# Computed volume per atom and effective hole mass across crystals of space group R-3m

The table lists the volume per atom and effective hole mass of 8 crystals of space group R-3m. All values were calculated with rev-vdW-DF2 in Quantum ESPRESSO.

```
crystal   volume per atom (Å³)  hole mass (mₑ)
AlSiTe                  27.312           0.303
La2Te2S                 34.904           1.493
SnPbI4                  41.778           0.856
AlSiSe                  23.682           0.335
SnPbCl4                 30.358           2.401
MgCl2                   22.382           1.221
Pb3P2O8                 13.630           1.765
GeBi2Te4                32.424           0.086
```

Sorting by effective hole mass does not sort the volume per atom in any clear way. Mean effective hole mass: 1.674 mₑ for the 3 crystals that contain lead, 0.688 mₑ for the others.